For 12 crystals that contain lithium I calculated effective hole mass, effective electron mass and band gap with WC. The runs were done in FLEUR, and the results are in the table. Before these calculations, all crystal structures were relaxed with PBEsol. The average atomic mass column is taken from the chemical formula, not computed.

```
crystal,hole mass (mₑ),mean atomic mass (u),electron mass (mₑ),band gap (eV)
LiBr (wurtzite),1.051,43.4,0.395,4.8
RbLiS (P4/nmm),1.049,41.5,0.314,2.9
Li2TaSbO6 (R3),2.142,41.3,0.701,3.1
NaLi2Sb (Heusler),0.241,39.7,0.268,0.7
Li3Sb (P6_3/mmc),0.437,35.6,0.277,0.4
LiGaC (half-Heusler),0.259,29.6,0.297,0.9
NaLi2As (Heusler),0.275,27.9,0.292,1.1
NaLiS2 (P6_3/mmc),0.710,23.5,0.375,0.9
LiCl (rock salt),1.107,21.2,0.460,6.4
NaLi2P (Heusler),0.363,17.0,0.312,1.4
Na3LiH4 (Pm-3m),0.974,10.0,0.629,3.4
Li3N (P6/mmm),1.353,8.7,0.310,1.1
```

In most cases, the crystal with the larger effective hole mass also has the larger effective electron mass. Li3N goes against this: its effective hole mass is larger than that of Na3LiH4 (1.353 mₑ against 0.974 mₑ), yet its effective electron mass is smaller (0.310 mₑ against 0.629 mₑ). Another case of this kind concerns Li3Sb and LiGaC. Of the two, Li3Sb has the larger effective hole mass, 0.437 mₑ as opposed to 0.259 mₑ, whereas its effective electron mass is smaller: 0.277 mₑ against 0.297 mₑ for LiGaC. Of all entries, Li2TaSbO6 has the largest effective hole mass, at 2.142 mₑ. NaLi2Sb has the smallest, at 0.241 mₑ.